# Calculated Fermi velocity, volume per atom and bulk modulus for a set of crystals of the CsCl type

We report Fermi velocity, volume per atom and bulk modulus of 15 crystals of the CsCl type, all computed with PBEsol using VASP 6.6.1.

```
crystal  mean Fermi velocity (×10⁵ m/s)  volume per atom (Å³)  bulk modulus (GPa)
TiNi                               3.49                  13.1                 174
GaRh                               4.71                  13.4                 212
MgNi                               4.15                  13.6                  98
PdSi                               9.33                  13.8                 178
TiTc                               6.13                  14.4                 222
ZrRh                               5.61                  17.2                 182
ScZn                               3.35                  18.0                  84
RhPb                               3.45                  18.3                 138
YIr                                4.64                  19.4                 144
LuZn                               4.05                  20.3                  75
LiSc                               2.44                  20.5                  38
LuCd                               4.65                  23.6                  70
GdCd                               2.98                  25.6                  58
InTe                               8.05                  27.1                  46
LaCd                               3.29                  28.8                  50
```

A larger volume per atom tends to go with a lower bulk modulus. TiTc and TiNi run against this trend. The volume per atom of TiTc is larger (14.4 Å³ against 13.1 Å³), but its bulk modulus is higher (222 GPa against 174 GPa). The 3 crystals that contain cadmium have a mean volume per atom of 26.0 Å³, against 17.4 Å³ for the rest.